Calculated mean nearest-neighbour distance and work function for films that contain indium

Here are 7 films that contain indium with their mean nearest-neighbour distance and work function. The values come from revPBE calculations run in SIESTA.

\begin{tabular}{lrrrr}
\hline
crystal & crystal structure & film & mean nearest-neighbour distance (Å) & work function (eV) \\
\hline
La3InCu6Pd2(110) & – & 7 Å, Pd at the surface & 2.780 & 2.61 \\
InAg3(11-20) & P-6m2 & 4.6 Å & 2.914 & 3.96 \\
LaInCu2(110) & – & 7 Å, In at the surface & 2.842 & 2.71 \\
InPb(0001) & – & 12 Å, In at the surface & 3.539 & 3.73 \\
La3Sc2InCu6(110) & – & 7 Å, Sc at the surface & 2.872 & 2.35 \\
La3InCu6Au2(110) & – & 7 Å, Au at the surface & 2.802 & 2.53 \\
InCuAuPt3(100) & – & 9 Å, In at the surface & 2.704 & 4.20 \\
\hline
\end{tabular}

Work function and mean nearest-neighbour distance show no clear connection in this set of crystals. The work function runs from 2.35 eV for La3Sc2InCu6(110) up to 4.20 eV for InCuAuPt3(100).